**Calculated minimum direct gap, density and formation energy for crystals that contain tin**

Calculated with r2SCAN in the unnamed code: minimum direct gap, density and formation energy for 11 crystals that contain tin.

| crystal | structure | minimum direct gap (eV) | density (g/cm³) | formation energy (eV/atom) |
|---|---|---|---|---|
| SnPb6Se7 | R-3m | 0.476 | 7.788 | -0.642 |
| SrSn2PbO6 | P4/mmm | 3.148 | 7.750 | -1.998 |
| Sn2Pb3Se5 | R-3m | 0.174 | 7.282 | -0.570 |
| ZnSn2Pb3Te6 | C2/m | 0.575 | 7.241 | -0.354 |
| BaZr2SnO6 | Pmm2 | 3.303 | 6.012 | -3.104 |
| GeSn5N8 | Pm | 0.694 | 5.840 | 0.182 |
| Cd2SnS3 | P-3m1 | 1.238 | 5.612 | -0.629 |
| Zn4SiSnO8 | I-4 | 2.409 | 5.158 | -1.884 |
| ZnCuAgSnS4 | I-4 | 0.336 | 4.710 | -0.539 |
| SnSiO4 | P2 | 2.902 | 4.186 | -2.233 |
| Cs2SnCl6 | Fm-3m | 3.192 | 3.444 | -1.803 |

Formation energy tends to be lower where minimum direct gap is larger. One exception: the minimum direct gap of GeSn5N8 is larger than that of Sn2Pb3Se5, 0.694 eV against 0.174 eV, yet its formation energy, 0.182 eV/atom, is higher than -0.570 eV/atom. Cs2SnCl6 is another exception: its minimum direct gap is larger than that of SnSiO4 (3.192 eV against 2.902 eV), yet its formation energy is higher (-1.803 eV/atom against -2.233 eV/atom). The largest minimum direct gap belongs to BaZr2SnO6 (3.303 eV), the smallest minimum direct gap to Sn2Pb3Se5 (0.174 eV).